Crystals of space group I-42d that contain nitrogen: volume per atom, density and band gap

Here we consider 13 crystals of space group I-42d that contain nitrogen and report their volume per atom, density and band gap, which were calculated at the PBEsol level with VASP.

```
crystal  volume per atom (Å³)  density (g/cm³)  band gap (eV)
In2AsN                   20.9              6.3            0.0
Zr2HfN4                  15.4              6.4            1.4
ScInN2                   14.8              5.3            1.9
TiCdN2                   13.7              5.7            1.8
CuSbN2                   13.2              6.7            0.0
CaGeN2                   13.0              4.5            2.8
YGaN2                    13.0              6.0            2.4
GeSn2N4                  12.8              6.8            0.7
Zr2SiN4                  12.5              5.1            1.3
ScAlN2                   12.3              3.4            2.6
AgPN2                    10.9              6.4            2.0
BeGeN2                    9.2              5.0            3.1
SiC2N4                    6.9              3.7            2.5
```

- On the whole, the density is lower where the band gap is larger, although the trend is not strict.
- Not every pair follows this pattern. Although AgPN2 has a larger band gap than Zr2SiN4, 2.0 eV versus 1.3 eV, its density of 6.4 g/cm³ is higher than that of Zr2SiN4, which is 5.1 g/cm³.
- Likewise, YGaN2 has a larger band gap than ScInN2 (2.4 eV and 1.9 eV, respectively), but the density of YGaN2 is higher: 6.0 g/cm³, compared with 5.3 g/cm³ for ScInN2.
- The highest density in the table belongs to GeSn2N4 (6.8 g/cm³), and the lowest to ScAlN2 (3.4 g/cm³).